We calculated the minimum direct gap and mean nearest-neighbour distance of 10 films with (010) faces. The method was PBE, and the program was the unnamed code.

| crystal | crystal structure | film | minimum direct gap (eV) | mean nearest-neighbour distance (Å) |
|---|---|---|---|---|
| HfO2(010) | P2_1/c | 10.4 Å | 1.80 | 2.04 |
| Sn3PbO8(010) | Cmmm | 10.4 Å | 0.32 | 2.07 |
| AlWMo2N4(010) | Cm | 6.2 Å | 0.19 | 1.91 |
| Mg2ZnSi3N6(010) | Cm | 9.2 Å | 1.39 | 1.78 |
| ZnCd3Se2S2(010) | Cm | 8.4 Å | 1.59 | 2.45 |
| K2NaAlAs2(010) | Ibam | 7.6 Å | 0.92 | 2.87 |
| YGaIn2N4(010) | Cm | 8.9 Å | 0.62 | 2.05 |
| YScInN3(010) | – | 7 Å, Y at the surface | 1.38 | 2.29 |
| LiSbSe2(010) | P2_1/m | 11.5 Å | 0.45 | 2.62 |
| ZrGeO4(010) | Cmmm | 10.1 Å | 0.72 | 1.96 |

Within this set, the mean nearest-neighbour distance does not follow the minimum direct gap in any evident way. Mg2ZnSi3N6(010) and YScInN3(010) are almost equal in minimum direct gap. They are far apart in mean nearest-neighbour distance: 1.78 Å against 2.29 Å. Their values of minimum direct gap are 1.39 eV and 1.38 eV. The mean nearest-neighbour distance of K2NaAlAs2(010) is the largest in this set, at 2.87 Å. At the other end, Mg2ZnSi3N6(010) has a mean nearest-neighbour distance of 1.78 Å.